### Calculated refractive index at 589 nm and density of crystals that contain lead

For 12 crystals that contain lead, the table gives refractive index at 589 nm and density as calculated with PBEsol in GPAW 26.7.0.

\begin{tabular}{lrrr}
\hline
crystal & structure & refractive index at 589 nm & density (g/cm³) \\
\hline
NbSnPb2O6 & P4/mmm & 2.1 & 8.9 \\
PbO2 & rutile & 2.5 & 9.4 \\
TiPbSe3 & cubic perovskite & 2.6 & 6.8 \\
SiPb6O8 & F-43m & 2.6 & 7.9 \\
TaFePb2O6 & P4/mmm & 2.8 & 9.9 \\
BaTi2PbO6 & P4mm & 2.9 & 7.0 \\
ZrTiPb2O6 & P4/mmm & 3.1 & 8.2 \\
TaRuPb2O6 & P4/mmm & 3.3 & 10.3 \\
Ba2PdPbO4 & I4/mmm & 3.5 & 7.9 \\
Zn3PbSe4 & Pm-3m & 3.5 & 7.1 \\
BaPdPb2O4 & I4/mmm & 3.6 & 9.1 \\
PdPb3O4 & I4/mmm & 3.8 & 10.5 \\
\hline
\end{tabular}

Of all entries, PdPb3O4 has the highest refractive index at 589 nm (3.8) and NbSnPb2O6 the lowest (2.1). The density does not follow the refractive index at 589 nm in any clear way here. Averaged over the 3 crystals that contain palladium, the refractive index at 589 nm is 3.6, against 2.8 for the others.